# Calculated maximum zone-centre phonon frequency without LO shift and shear modulus of crystals of space group R3m

The following table lists 13 crystals of space group R3m together with their maximum zone-centre phonon frequency without LO shift and shear modulus, values that were obtained from SevenNet-0 calculations carried out in SevenNet. Calculations of this kind cannot show whether all of these crystals can actually be made, and some of them exist only on paper.

<table>
<tr><th>crystal</th><th>max. phonon at Γ, no LO shift (cm⁻¹)</th><th>shear modulus (GPa)</th></tr>
<tr><td>SrEuNF</td><td>370</td><td>31.7</td></tr>
<tr><td>Nb2MnCoSb2</td><td>229</td><td>32.8</td></tr>
<tr><td>ScZn3InO6</td><td>627</td><td>44.2</td></tr>
<tr><td>ZrHf2N2</td><td>557</td><td>53.5</td></tr>
<tr><td>TiMo2Si2C5</td><td>803</td><td>36.6</td></tr>
<tr><td>Co3NiCu</td><td>276</td><td>54.2</td></tr>
<tr><td>Zn3Cu2O5</td><td>478</td><td>26.2</td></tr>
<tr><td>GaIn3Sb2P2</td><td>336</td><td>16.0</td></tr>
<tr><td>CdPbTeSe</td><td>131</td><td>14.8</td></tr>
<tr><td>TaSi4C5</td><td>818</td><td>97.1</td></tr>
<tr><td>AlAuSe2</td><td>334</td><td>7.4</td></tr>
<tr><td>TiMoN</td><td>628</td><td>115.6</td></tr>
<tr><td>NbSi6C7</td><td>837</td><td>102.8</td></tr>
</table>

There is a general tendency for the maximum zone-centre phonon frequency without LO shift to increase along with the shear modulus: a higher shear modulus usually goes together with a higher maximum zone-centre phonon frequency without LO shift. The comparison between Co3NiCu and Zn3Cu2O5 does not fit this picture. The shear modulus of Co3NiCu is 54.2 GPa, higher than the 26.2 GPa of Zn3Cu2O5, but the maximum zone-centre phonon frequency without LO shift of Co3NiCu is lower, at 276 cm⁻¹ compared with 478 cm⁻¹. For the 3 crystals that contain silicon, the shear modulus averages 78.8 GPa, whereas for the remaining crystals it averages 39.6 GPa.